## Calculated minimum direct gap and mean nearest-neighbour distance of sheets that contain hafnium

This table collects calculated minimum direct gap and mean nearest-neighbour distance for 12 sheets that contain hafnium. All values come from r2SCAN+rVV10 calculations carried out in VASP 6.6.1.

| crystal | form | minimum direct gap (eV) | mean nearest-neighbour distance (Å) |
|---|---|---|---|
| HfTiSe2S2 | 2 layers | 0.388 | 2.50 |
| HfTeSe | single layer | 0.988 | 2.74 |
| Zr2HfSnSe8 | 2 layers | 1.062 | 2.67 |
| ZrHfSn2Se8 | single layer | 1.297 | 2.67 |
| Hf2TiS6 | 2 layers | 1.390 | 2.46 |
| HfSe2 | 4 layers | 1.762 | 2.67 |
| ZrHfSn2S8 | single layer | 1.862 | 2.54 |
| HfSeS | 2 layers | 1.906 | 2.58 |
| Hf2IBrN2 | single layer | 2.620 | 2.41 |
| Hf2BrN2Cl | single layer | 2.816 | 2.34 |
| Hf2BrN2F | single layer | 2.842 | 2.27 |
| HfSnO3 | single layer | 4.258 | 2.09 |

The mean nearest-neighbour distance is largest for HfTeSe and smallest for HfSnO3, the two values being 2.74 Å and 2.09 Å. Crystals with a larger minimum direct gap tend to have a smaller mean nearest-neighbour distance, although the relation is not strict. The tendency does not hold for HfSe2 and HfTiSe2S2. With a minimum direct gap of 1.762 eV, HfSe2 exceeds HfTiSe2S2 (0.388 eV), while its mean nearest-neighbour distance of 2.67 Å is larger than the 2.50 Å of HfTiSe2S2.